Below you'll find the effective hole mass, Poisson's ratio, minimum direct gap and Debye temperature of 13 crystals that contain gallium. Everything was calculated in VASP 6.6.1 at the PBEsol level.

\begin{tabular}{lrrrrr}
\hline
crystal & structure & hole mass (mₑ) & Poisson's ratio & minimum direct gap (eV) & elastic Debye temperature (K) \\
\hline
ScAl2GaN4 & P4mm & 0.3 & 0.202 & 0.6 & 914.8 \\
Ga2Se2S & Cm & 0.8 & 0.239 & 0.6 & 245.7 \\
Ga3AsP2 & P3m1 & 0.2 & 0.241 & 1.2 & 395.2 \\
Ga5SbAs2P2 & Imm2 & 0.1 & 0.247 & 0.4 & 342.2 \\
AlGa4P5 & R3m & 0.2 & 0.248 & 1.7 & 447.9 \\
Al2GaSb2P & Imm2 & 0.2 & 0.266 & 0.5 & 315.4 \\
Al3GaSb2As2 & Amm2 & 0.1 & 0.267 & 0.4 & 311.4 \\
Ga2In3AsP4 & Imm2 & 0.1 & 0.276 & 0.5 & 321.1 \\
AlGaCO & P6\_3mc & 0.5 & 0.286 & 0.7 & 654.1 \\
YGaO3 & R3c & 2.4 & 0.296 & 3.9 & 497.7 \\
GaBiTeO6 & P312 & 0.6 & 0.306 & 2.3 & 425.3 \\
NaGaSe2 & I-42d & 0.4 & 0.359 & 1.7 & 168.2 \\
AlGaAg2S4 & I-4 & 0.5 & 0.367 & 1.4 & 269.9 \\
\hline
\end{tabular}

In most cases, a crystal with a larger minimum direct gap also has a larger effective hole mass. It doesn't hold for AlGa4P5 compared with Ga2Se2S. Its minimum direct gap is larger (1.7 eV against 0.6 eV), yet its effective hole mass, at 0.2 mₑ, is smaller than that of Ga2Se2S, at 0.8 mₑ. Take the 3 crystals that contain oxygen: mean effective hole mass 1.2 mₑ. The others: mean effective hole mass 0.3 mₑ.

Not all of these crystals are known to be makeable. Some exist only on paper, and calculations like these don't settle the question.